**Calculated effective hole masses for crystals that contain niobium**

We ran mBJ calculations in VASP on 13 crystals that contain niobium, and what you see in the table are the resulting effective hole masses. The structures weren't relaxed again. They had been relaxed with PBE before. Keep in mind that the mean atomic mass comes from the formula, not from the calculations. These calculations do not settle whether the crystals can be made. Some of them have only ever existed on paper.

```
crystal,structure,hole mass (mₑ),mean atomic mass (u)
KNbS3,R3m,0.78,45.64
TaNbAg2O6,P4/m,1.42,58.56
NbGaPb2O6,P4/mmm,0.62,67.30
KLiNb2O6,R3,1.98,32.78
Li2TaNbO6,R-3,2.31,38.37
Li2TaNbO6,R3,2.24,38.37
KLiTaNbO6,R3,2.04,41.59
YNbSi2O8,I-4,1.84,30.50
LiNbS3,R3c,0.87,39.21
KNbSe3,R3m,0.59,73.78
ScNbO4,P-4m2,1.50,33.64
NaLiNb2O6,R3,4.00,31.17
TaNbSe5,Cm,1.19,95.53
```

For effective hole mass, the two ends are NaLiNb2O6 at 4.00 mₑ and KNbSe3 at 0.59 mₑ. There's a tendency here in the other direction. Where the effective hole mass is larger, the mean atomic mass is usually lower. Not every crystal fits, though. Li2TaNbO6 (R-3) has an effective hole mass of 2.31 mₑ against 1.84 mₑ for YNbSi2O8, but its mean atomic mass, at 38.37 u, is higher than the 30.50 u of YNbSi2O8. Take the 9 crystals that contain oxygen. Their mean effective hole mass is 1.99 mₑ. For the remaining crystals it's 0.86 mₑ.